### Net spin moment per atom, density of states near the Fermi level, mean nearest-neighbour distance and surface energy of films with (001) faces

Below are the net spin moment per atom, density of states near the Fermi level, mean nearest-neighbour distance and surface energy for 16 films with (001) faces, calculated with PBEsol as implemented in VASP 6.6.1.

| crystal | crystal structure | film | net moment per atom (μB) | DOS within 0.2 eV of the Fermi level (states/eV per atom) | mean nearest-neighbour distance (Å) | surface energy (J/m²) |
|---|---|---|---|---|---|---|
| Fe(001) | bcc | 11.2 Å | 2.384 | 1.287 | 2.408 | 3.04 |
| Co(001) | fcc | 8.7 Å | 1.693 | 1.179 | 2.414 | 2.93 |
| Co4Ni(001) | C2/m | 10.5 Å | 1.477 | 1.285 | 2.400 | 3.10 |
| CoO(001) | rock salt | 10.4 Å | 1.441 | 1.644 | 2.045 | 0.67 |
| Co3Pd2(001) | C2/m | 4.1 Å | 1.311 | 1.353 | 2.403 | 2.26 |
| CoPt(001) | C2/m | 4.4 Å | 1.230 | 1.196 | 2.504 | 2.34 |
| Fe2C(001) | Pnnm | 5.6 Å | 1.211 | 0.887 | 1.865 | 2.96 |
| CrSb2(001) | Pnnm | 7.9 Å | 1.055 | 0.670 | 2.638 | 0.99 |
| Fe2Si(001) | I4/mmm | 8.8 Å | 1.026 | 1.017 | 2.363 | 3.16 |
| Fe4B3(001) | C2/c | 7.4 Å | 0.883 | 0.702 | 1.919 | 3.81 |
| MnSi(001) | P2_13 | 6.7 Å | 0.849 | 0.602 | 2.325 | 2.47 |
| FeB(001) | Pnma | 9.9 Å | 0.768 | 0.690 | 1.914 | 3.35 |
| NiPd3(001) | C2/c | 8.8 Å | 0.476 | 1.674 | 2.587 | 1.71 |
| Ti2CrN3(001) | Immm | 13.2 Å | 0.353 | 0.392 | 2.029 | 2.79 |
| VO2(001) | P4_2/mnm | 7.0 Å | 0.200 | 0.473 | 1.822 | 1.44 |
| Al2CoPt(001) | P2_1 | 14.2 Å | 0.083 | 0.646 | 2.420 | 2.40 |

Looking at the net spin moment per atom, the extremes are Fe(001) at 2.384 μB and Al2CoPt(001) at 0.083 μB. Crystals with a larger net spin moment per atom tend to have a higher density of states near the Fermi level as well, though the trend is not strict. The trend breaks for Co(001) relative to NiPd3(001), where a larger net spin moment per atom (1.693 μB rather than 0.476 μB) comes with a density of states near the Fermi level that is lower, namely 1.179 states/eV per atom rather than 1.674 states/eV per atom.